**Computed values of elastic constant C13 and maximum zone-centre phonon frequency without LO shift: crystals that contain barium**

This table contains calculated elastic constant C13 and maximum zone-centre phonon frequency without LO shift for 14 crystals that contain barium. Method: MACE-MPA-0. Program: MACE. Unlike the other quantities, the mean atomic mass requires no calculation beyond the formula.

```json
[
  {"crystal": "CsBaI2Cl", "structure": "P4/mmm", "mean atomic mass (u)": 111.90, "C13 (GPa)": 2.7, "max. phonon at Γ, no LO shift (cm⁻¹)": 205.44},
  {"crystal": "KBa3Ru2O9", "structure": "P6_3/mmc", "mean atomic mass (u)": 53.15, "C13 (GPa)": 34.2, "max. phonon at Γ, no LO shift (cm⁻¹)": 739.58},
  {"crystal": "BaNi2AsP", "structure": "I4mm", "mean atomic mass (u)": 72.12, "C13 (GPa)": 56.8, "max. phonon at Γ, no LO shift (cm⁻¹)": 283.28},
  {"crystal": "Ba3CaAs2O", "structure": "P4/mmm", "mean atomic mass (u)": 88.27, "C13 (GPa)": 13.9, "max. phonon at Γ, no LO shift (cm⁻¹)": 341.44},
  {"crystal": "Ba2MnSnO6", "structure": "P-3m1", "mean atomic mass (u)": 54.43, "C13 (GPa)": 17.6, "max. phonon at Γ, no LO shift (cm⁻¹)": 600.37},
  {"crystal": "Ba2MnCrO6", "structure": "P4/mmm", "mean atomic mass (u)": 47.76, "C13 (GPa)": 73.6, "max. phonon at Γ, no LO shift (cm⁻¹)": 541.73},
  {"crystal": "Ba2MnSiS6", "structure": "P-3m1", "mean atomic mass (u)": 55.00, "C13 (GPa)": 24.9, "max. phonon at Γ, no LO shift (cm⁻¹)": 358.15},
  {"crystal": "Ba2NbBiO6", "structure": "P4/mmm", "mean atomic mass (u)": 67.25, "C13 (GPa)": 51.0, "max. phonon at Γ, no LO shift (cm⁻¹)": 671.66},
  {"crystal": "Ba3C", "structure": "P6_3/mcm", "mean atomic mass (u)": 106.00, "C13 (GPa)": 0.6, "max. phonon at Γ, no LO shift (cm⁻¹)": 323.33},
  {"crystal": "Ba2NbRuO6", "structure": "P4/mmm", "mean atomic mass (u)": 56.46, "C13 (GPa)": 113.8, "max. phonon at Γ, no LO shift (cm⁻¹)": 567.61},
  {"crystal": "Ba2MoGeO6", "structure": "P4/mmm", "mean atomic mass (u)": 53.92, "C13 (GPa)": 94.6, "max. phonon at Γ, no LO shift (cm⁻¹)": 496.37},
  {"crystal": "Ba2SrRuO6", "structure": "R-3", "mean atomic mass (u)": 55.93, "C13 (GPa)": 73.6, "max. phonon at Γ, no LO shift (cm⁻¹)": 685.16},
  {"crystal": "Ba2SrZr3O9", "structure": "P4/mmm", "mean atomic mass (u)": 52.00, "C13 (GPa)": 80.2, "max. phonon at Γ, no LO shift (cm⁻¹)": 775.39},
  {"crystal": "Ba2ZrSnSe6", "structure": "P4/mmm", "mean atomic mass (u)": 95.84, "C13 (GPa)": 22.3, "max. phonon at Γ, no LO shift (cm⁻¹)": 183.30}
]
```

The maximum zone-centre phonon frequency without LO shift is highest for Ba2SrZr3O9 (775.39 cm⁻¹) and lowest for Ba2ZrSnSe6 (183.30 cm⁻¹). A higher maximum zone-centre phonon frequency without LO shift mostly goes with a lower mean atomic mass in this set. An exception is Ba2NbBiO6: its maximum zone-centre phonon frequency without LO shift is higher than that of Ba2MoGeO6 (671.66 cm⁻¹ against 496.37 cm⁻¹), but its mean atomic mass is higher (67.25 u against 53.92 u). Mean maximum zone-centre phonon frequency without LO shift: 602.15 cm⁻¹ for the 9 crystals that contain oxygen, 270.70 cm⁻¹ for the rest.